Below are calculated values for 11 crystals of space group Pmm2. The table gives the densities of states near the Fermi level, computed with AM05 in Quantum ESPRESSO 7.5. The crystal structures were relaxed beforehand with another method, PBE. Unlike the other columns, the mean atomic mass was not calculated. It is taken from the formula.

| crystal | mean atomic mass (u) | DOS within 0.2 eV of the Fermi level (states/eV per atom) |
|---|---|---|
| YHf2Ta | 156.7 | 0.97 |
| TaReMo2P4 | 85.4 | 0.38 |
| Fe2CoNi2Pt3 | 109.2 | 0.72 |
| Au5PdSn2 | 166.1 | 0.30 |
| Ti2VWSi4 | 55.4 | 0.51 |
| In5PdSn2 | 114.7 | 0.43 |
| TaNbCN | 75.0 | 0.52 |
| Ag5PdSn2 | 110.4 | 0.29 |
| CoNiSi2 | 43.4 | 0.42 |
| NbVN2 | 43.0 | 0.14 |
| InBSbP | 69.6 | 0.45 |

The density of states near the Fermi level does not follow the mean atomic mass in any clear way here. The density of states near the Fermi level ranges from 0.14 states/eV per atom for NbVN2 to 0.97 states/eV per atom for YHf2Ta.